# Point defects in crystals that contain arsenic compared by change in volume per atom and distance to the site's neighbours

The change in volume per atom and distance to the site's neighbours of 7 point defects in crystals that contain arsenic were calculated with tblite at the GFN1-xTB level and are collected in the table.

| crystal | crystal structure | defect | change in volume (%) | mean distance to neighbours (Å) |
|---|---|---|---|---|
| Al3As2P | Imm2 | C-doped, cell of 30 atoms | −3.23 | 2.0484 |
| GaAs | wurtzite | Cd-doped, cell of 36 atoms | 0.70 | 2.6794 |
| AlGaAsP | Pmm2 | 25% Zn | 1.54 | 2.5022 |
| InAs | I-4m2 | 25% S, −1% biaxial strain in the (001) plane | 1.34 | 2.6092 |
| AlGa3As3P | Cm | Zn-doped, cell of 32 atoms | 0.42 | 2.5434 |
| Al2AsP | P3m1 | Ga-doped, cell of 48 atoms | 0.27 | 2.4710 |
| Ga3InAs4 | P-43m | Mg-doped, cell of 32 atoms | −0.81 | 2.4729 |

Crystals with a larger change in volume per atom tend to have a larger distance to the site's neighbours as well. The tendency does not hold for AlGaAsP with 25% Zn against Cd-doped GaAs: the change in volume per atom is larger for AlGaAsP with 25% Zn (1.54 % against 0.70 %), whereas its distance to the site's neighbours is smaller (2.5022 Å against 2.6794 Å).